Calculations with PBE in SIESTA gave the volume per atom and density listed here. The table holds 17 elemental crystals.

| crystal | volume per atom (Å³) | density (g/cm³) |
|---|---|---|
| Pt (fcc) | 15.9 | 20.4 |
| Hf (C2/m) | 20.4 | 14.5 |
| Mo (bcc) | 16.1 | 9.9 |
| Gd (fcc) | 32.5 | 8.0 |
| Sn (I4/mmm) | 24.9 | 7.9 |
| Sb (Immm) | 28.1 | 7.2 |
| Sb (fcc) | 28.2 | 7.2 |
| Zr (bcc) | 21.5 | 7.0 |
| Sn (P-1) | 28.1 | 7.0 |
| Ge (P6/mmm) | 18.0 | 6.7 |
| Ge (hcp) | 20.2 | 6.0 |
| I (Fmmm) | 36.1 | 5.8 |
| As (R-3m) | 22.6 | 5.5 |
| Se (C2) | 25.0 | 5.2 |
| Al (fcc) | 17.6 | 2.5 |
| B (Pm-3m) | 7.2 | 2.5 |
| Si (diamond) | 21.9 | 2.1 |

The volume per atom ranges from 7.2 Å³ for B to 36.1 Å³ for I. Knowing the volume per atom of a crystal here does not help to guess its density.

Recall the formula. Density equals mean atomic mass over volume per atom. Mass in u, volume in Å³, factor 1.6605 for g/cm³. Hf and Ge (hcp) have nearly the same volume per atom: 20.4 Å³ and 20.2 Å³. Their density differs clearly: 14.5 g/cm³ against 6.0 g/cm³.